Calculated minimum direct gap and effective hole mass are tabulated for 9 crystals that contain sulfur. Calculations were done with LDA in GPAW. A separate r2SCAN+D3(BJ) relaxation preceded these calculations.

```
crystal            minimum direct gap (eV)  hole mass (mₑ)
Ga2SeS (C2/m)                          1.0             0.3
Pt2SnSe3S3 (P3m1)                      0.8             1.1
W3MoTeS7 (Cm)                          1.5             0.8
ZrSn3S8 (P2/m)                         0.9             0.5
HfSn2S6 (C2/m)                         0.8             0.6
W2MoSe2S4 (Cm)                         1.3             0.8
W2Se3S (C2/m)                          1.4             0.9
SbSCl (Pnma)                           1.7             0.7
PtSnS4 (C2/m)                          1.2             0.5
```

The mean minimum direct gap is 0.9 eV for the 4 crystals that contain tin and 1.4 eV for all others. No clear relation between the effective hole mass and the minimum direct gap is seen in this table.